Crystals of four elements and their longitudinal speed of sound, Young's modulus, Debye temperature and volume per atom

Listed here are 8 crystals of four elements together with their longitudinal speed of sound, Young's modulus, Debye temperature and volume per atom. The calculations used PET-OMAD-S as implemented in UPET 0.3.1.

| crystal | longitudinal speed of sound (km/s) | Young's modulus (GPa) | elastic Debye temperature (K) | volume per atom (Å³) |
|---|---|---|---|---|
| Sc2AlIn2N5 (R3m) | 7.54 | 299.0 | 651 | 11.140 |
| MgZnSeS (P3m1) | 4.82 | 56.8 | 285 | 22.452 |
| Ga3InTl4Se8 (P-42m) | 2.62 | 37.0 | 159 | 25.808 |
| TiVW2S8 (Cmm2) | 5.62 | 119.7 | 362 | 17.858 |
| Sr3CaBr2N2 (Pm) | 4.51 | 77.6 | 308 | 22.793 |
| AlB2SbAs2 (P3m1) | 5.73 | 134.3 | 417 | 18.096 |
| Ti2TaNbSi4 (Pmmm) | 5.82 | 155.5 | 400 | 14.973 |
| AlGaIn2Sb4 (Cm) | 3.81 | 61.3 | 222 | 31.668 |

On the whole, volume per atom runs against longitudinal speed of sound: where the longitudinal speed of sound is higher, the volume per atom tends to be smaller. Compare AlB2SbAs2 with TiVW2S8. AlB2SbAs2 has the higher longitudinal speed of sound, 5.73 km/s against 5.62 km/s, and still its volume per atom of 18.096 Å³ is larger than the 17.858 Å³ of TiVW2S8. The volume per atom is largest for AlGaIn2Sb4 and smallest for Sc2AlIn2N5, at 31.668 Å³ and 11.140 Å³ respectively.